Calculated distance to the site's neighbours and substitution energy of bromine-doped crystals

The table below lists the distance to the site's neighbours and substitution energy of 18 bromine-doped crystals, all calculated with PET-MAD-S 1.6+D3(BJ) in UPET 0.3.1.

| crystal | crystal structure | defect | mean distance to neighbours (Å) | substitution energy (eV) |
|---|---|---|---|---|
| W4TeSe6S | P3m1 | Br-doped, cell of 48 atoms | 2.56 | -0.143 |
| MoSeS | R3m | Br-doped, −3% biaxial strain in the (0001) plane, cell of 36 atoms | 2.57 | 1.021 |
| W3MoTe8 | Pmm2 | Br-doped, cell of 24 atoms | 2.57 | 0.026 |
| Mo2TeSe3 | P3m1 | Br-doped, −3% biaxial strain in the (0001) plane, cell of 24 atoms | 2.58 | 0.595 |
| WMoS4 | P-3m1 | Br-doped, cell of 48 atoms | 2.59 | 1.104 |
| WMo3S8 | Pmm2 | Br-doped, cell of 24 atoms | 2.59 | 0.997 |
| W2TeS3 | P3m1 | Br-doped, cell of 24 atoms | 2.61 | 1.199 |
| SiS2 | CdI2 type | Br-doped, cell of 54 atoms | 2.63 | 0.004 |
| TiS2 | CdI2 type | Br-doped, cell of 27 atoms | 2.68 | -0.517 |
| GaTlTeSe | R3m | Br-doped, cell of 28 atoms | 2.70 | -0.013 |
| HfSe2 | CdI2 type | Br-doped, −3% biaxial strain in the (0001) plane, cell of 27 atoms | 2.77 | -0.552 |
| ZrSeS | C2/m | Br-doped, cell of 36 atoms | 2.84 | -0.414 |
| Sn4SeS7 | Cm | Br-doped, cell of 24 atoms | 2.84 | -0.314 |
| Zr3Se4S2 | R3 | Br-doped, cell of 36 atoms | 2.85 | -0.370 |
| SnS2 | CdI2 type | Br-doped, +1.6% biaxial strain in the (0001) plane, cell of 27 atoms | 2.86 | -0.626 |
| Zr2Sn2Se5S3 | Cm | Br-doped, cell of 24 atoms | 2.88 | -0.665 |
| SnSe2 | CdI2 type | Br-doped, cell of 27 atoms | 2.92 | -0.919 |
| Sb2Te2Se | P-1 | Br-doped, cell of 30 atoms | 3.18 | -0.286 |

Of the crystals in the table, Br-doped W2TeS3 has the highest substitution energy (1.199 eV) and Br-doped SnSe2 has the lowest substitution energy (-0.919 eV). Broadly speaking, the substitution energy falls as the distance to the site's neighbours rises, though there are some exceptions. Br-doped W2TeS3 and Br-doped W4TeSe6S are a case where the tendency fails, since Br-doped W2TeS3 has the larger distance to the site's neighbours (2.61 Å compared with 2.56 Å) but a substitution energy that is higher (1.199 eV compared with -0.143 eV). Br-doped W2TeS3 and Br-doped SiS2 have almost the same distance to the site's neighbours (2.61 Å and 2.63 Å), but their substitution energy differs clearly, at 1.199 eV and 0.004 eV. The 5 crystals that contain molybdenum have a mean substitution energy of 0.749 eV, whereas the others have a mean of -0.278 eV. Each defect is neutral, and its energy is calculated for atoms exchanged with the pure elements.